For 7 point defects in crystals that contain oxygen, the distance to the site's neighbours and change in volume per atom were calculated with PET-OMAD-S in UPET. The results are given below.

```json
[
  {"crystal": "AlInCdO4", "crystal structure": "R3m", "defect": "Si-doped, cell of 28 atoms", "mean distance to neighbours (Å)": 1.77, "change in volume (%)": -0.490},
  {"crystal": "WO3", "crystal structure": "P4/nmm", "defect": "12.5% Ti", "mean distance to neighbours (Å)": 1.90, "change in volume (%)": 0.002},
  {"crystal": "IrO2", "crystal structure": "rutile", "defect": "6.25% Se", "mean distance to neighbours (Å)": 2.02, "change in volume (%)": 0.509},
  {"crystal": "ZrHfCO", "crystal structure": "R3m", "defect": "F-doped, cell of 28 atoms", "mean distance to neighbours (Å)": 2.45, "change in volume (%)": 1.024},
  {"crystal": "IrWO4", "crystal structure": "Cmmm", "defect": "In-doped, cell of 24 atoms", "mean distance to neighbours (Å)": 2.16, "change in volume (%)": 1.517},
  {"crystal": "SnO2", "crystal structure": "Pbcn", "defect": "6.25% F", "mean distance to neighbours (Å)": 2.22, "change in volume (%)": 2.105},
  {"crystal": "TiO2", "crystal structure": "P4_2/mnm", "defect": "Hf-doped, cell of 24 atoms", "mean distance to neighbours (Å)": 2.05, "change in volume (%)": 2.465}
]
```

- Ranked by distance to the site's neighbours, the crystals largely follow the same ranking in change in volume per atom, but the match is not exact.
- Compare F-doped ZrHfCO and Hf-doped TiO2: the distance to the site's neighbours is 2.45 Å for F-doped ZrHfCO and 2.05 Å for Hf-doped TiO2, so F-doped ZrHfCO has the larger distance to the site's neighbours. Its change in volume per atom is nevertheless smaller, at 1.024 % against 2.465 %.
- Across the table, Hf-doped TiO2 is at the top end of the change in volume per atom range with 2.465 %, and Si-doped AlInCdO4 is at the bottom end with -0.490 %.